## Minimum direct gaps of crystals of 5 elements

Listed here are 10 crystals of 5 elements with their minimum direct gaps. The values come from calculations with HSE06@PBE, run in GPAW. Structural relaxation preceded these calculations and was done with r2SCAN. The mean atomic mass is not a calculated result. It follows from the chemical formula.

| crystal | structure | mean atomic mass (u) | minimum direct gap (eV) |
|---|---|---|---|
| Mg2Cd2HgTeSe4 | C2 | 91.8 | 1.7 |
| CaAlInTe2S2 | C2 | 71.6 | 3.1 |
| BaLaAgTeO6 | F-43m | 60.8 | 2.3 |
| BaCaZrHfO6 | F-43m | 54.3 | 5.3 |
| Cs2CdSeSO6 | R3m | 53.2 | 4.9 |
| HfSiGePbO8 | P-1 | 51.2 | 2.9 |
| KCdGeO3F | P-6m2 | 41.6 | 2.5 |
| SrCaGaSbO6 | I-4 | 41.5 | 3.5 |
| BaAlBO3F2 | P-62c | 32.6 | 8.4 |
| GaInH6N2F6 | Cm | 20.8 | 6.8 |

Crystals with a larger minimum direct gap tend to have a lower mean atomic mass. Compared with KCdGeO3F, BaCaZrHfO6 has a larger minimum direct gap, 5.3 eV against 2.5 eV. Even so, its mean atomic mass of 54.3 u is higher than that of KCdGeO3F, 41.6 u. In this set the minimum direct gap is largest for BaAlBO3F2 (8.4 eV) and smallest for Mg2Cd2HgTeSe4 (1.7 eV). Averaged over the 3 crystals that contain tellurium, the minimum direct gap is 2.4 eV, against 4.9 eV for the rest.

Not all of these crystals need exist outside of calculations, since calculations of this kind do not show whether they can be made.